For 11 crystals with the zinc-blende structure, the volume per atom and formation energy were calculated with SevenNet-l3i5, using SevenNet 0.13.0. The values are collected below. Mean atomic masses are given for comparison. They follow from the formula and are not an output of the calculations.

```
crystal  volume per atom (Å³)  formation energy (eV/atom)  mean atomic mass (u)
CuS                    17.554                      -0.192                  47.8
CuI                    27.755                      -0.247                  95.2
YSe                    33.330                      -1.262                  83.9
PdSe                   22.844                      -0.270                  92.7
SiGe                   21.870                       0.023                  50.4
TaN                    13.499                      -0.717                  97.5
BeTe                   22.756                      -0.391                  68.3
GaN                    11.762                      -0.506                  41.9
InP                    26.395                      -0.218                  72.9
CuF                    14.047                      -0.816                  41.3
RhGe                   20.053                       0.104                  87.8
```

Knowing the volume per atom of a crystal in this set says little about its formation energy. Of the crystals in the table, RhGe has the highest formation energy, 0.104 eV/atom, and YSe the lowest, -1.262 eV/atom.